The table below lists the formation energy and band gap of 16 crystals of space group I-42m, all calculated at the r2SCAN level with VASP 6.6.1.

```
crystal     formation energy (eV/atom)  band gap (eV)
LaYAl2O6                         -3.66          4.180
LaLuY2O6                         -3.51          3.304
Na2CaSiO4                        -2.67          4.576
BaAl2SnO6                        -2.62          1.376
SrAl2PbO6                        -2.57          0.244
Cu2SiO4                          -1.64          0.467
KGe2BiO6                         -1.62          1.619
Rb2KNbO8                         -1.57          3.353
KPb2BiO6                         -1.14          1.157
BaAg2GeS4                        -0.94          1.024
K3AsS4                           -0.93          2.636
Cu2HgGeS4                        -0.38          0.319
Cu3BiS4                          -0.30          0.000
CaRu4Sn6                         -0.26          0.000
BeCdSn2As4                       -0.22          0.286
Cu3AsSe4                         -0.20          0.000
```

Although the band gap of LaLuY2O6, 3.304 eV, is close to that of Rb2KNbO8, 3.353 eV, their formation energies differ markedly, at -3.51 eV/atom and -1.57 eV/atom. There is a general tendency for the formation energy to be lower in those crystals whose band gap is larger. The tendency does not hold for K3AsS4 and SrAl2PbO6. Although the band gap of K3AsS4 is larger (2.636 eV as against 0.244 eV), its formation energy of -0.93 eV/atom is higher than the -2.57 eV/atom of SrAl2PbO6. Those crystals that contain copper, 4 in number, average 0.197 eV in band gap, whereas the rest average 1.980 eV.